### Films that contain sodium, mean nearest-neighbour distance, band gap and ionisation energy from calculation

Table contents: mean nearest-neighbour distance, band gap and ionisation energy of 10 films that contain sodium, from LDA calculations performed with VASP.

```
crystal,crystal structure,film,mean nearest-neighbour distance (Å),band gap (eV),ionisation energy (eV)
Na2SO4(010),Fddd,9.5 Å,1.72,4.72,6.938
NaLiNb2O6(0001),–,"9 Å, Na at the surface",1.93,4.01,5.173
NaNbO3(11-20),R3c,5.4 Å,1.95,3.36,5.952
Na2S(110),antifluorite,20.3 Å,2.74,2.25,4.850
Na2Te(111),antifluorite,12.3 Å,3.06,2.13,4.317
Na4Br2O(001),I4/mmm,21.8 Å,2.41,2.12,4.483
Na2O(111),–,"13 Å, Na at the surface",2.33,1.82,3.565
NaAg2SbS4(100),I-42m,6.1 Å,2.38,1.34,5.412
NaSnP(11-20),P6_3mc,7.7 Å,2.62,1.00,3.902
NaAlSi(100),P4/nmm,4.1 Å,2.57,0.29,3.398
```

The band gap ranges from 0.29 eV for NaAlSi(100) to 4.72 eV for Na2SO4(010). A larger band gap is mostly accompanied by a higher ionisation energy.

Compared with NaAg2SbS4(100), Na2Te(111) has a larger band gap (2.13 eV against 1.34 eV), while its ionisation energy is lower (4.317 eV against 5.412 eV). Crystals that contain oxygen (5 in total) show a mean band gap of 3.21 eV, compared with 1.40 eV for the others.